### Calculated volume per atom, lattice parameter c, effective electron mass and band gap of crystals of space group C222_1

Below are 9 crystals of space group C222_1 with their volume per atom, lattice parameter c, effective electron mass and band gap, each calculated in the unnamed plane-wave code using PBE.

| crystal | volume per atom (Å³) | c (Å) | electron mass (mₑ) | band gap (eV) |
|---|---|---|---|---|
| TiO2 | 24.6 | 9.68 | 1.029 | 3.3 |
| SnO2 | 23.5 | 9.79 | 0.487 | 2.1 |
| GeSnF4 | 19.3 | 8.46 | 0.835 | 3.6 |
| SnSiO4 | 17.5 | 7.58 | 0.579 | 3.0 |
| GeO2 | 17.0 | 8.74 | 0.497 | 3.3 |
| SiO2 | 15.7 | 8.40 | 0.554 | 5.5 |
| SiGeO4 | 15.3 | 7.12 | 0.543 | 4.2 |
| NaLiAl2O4 | 11.9 | 6.72 | 0.455 | 4.1 |
| SiCO4 | 10.6 | 6.31 | 0.569 | 6.4 |

Across the table, band gaps and volumes per atom mostly move in opposite directions. Not every pair follows the rule. The band gap of SiO2 is larger than that of NaLiAl2O4, 5.5 eV against 4.1 eV, yet its volume per atom, 15.7 Å³, is larger than that of NaLiAl2O4, 11.9 Å³.

Of all entries, SiCO4 has the largest band gap, 6.4 eV, and SnO2 the smallest, 2.1 eV. Going down the group, each step reduces the band gap: SiO2 5.5 eV, GeO2 3.3 eV, SnO2 2.1 eV.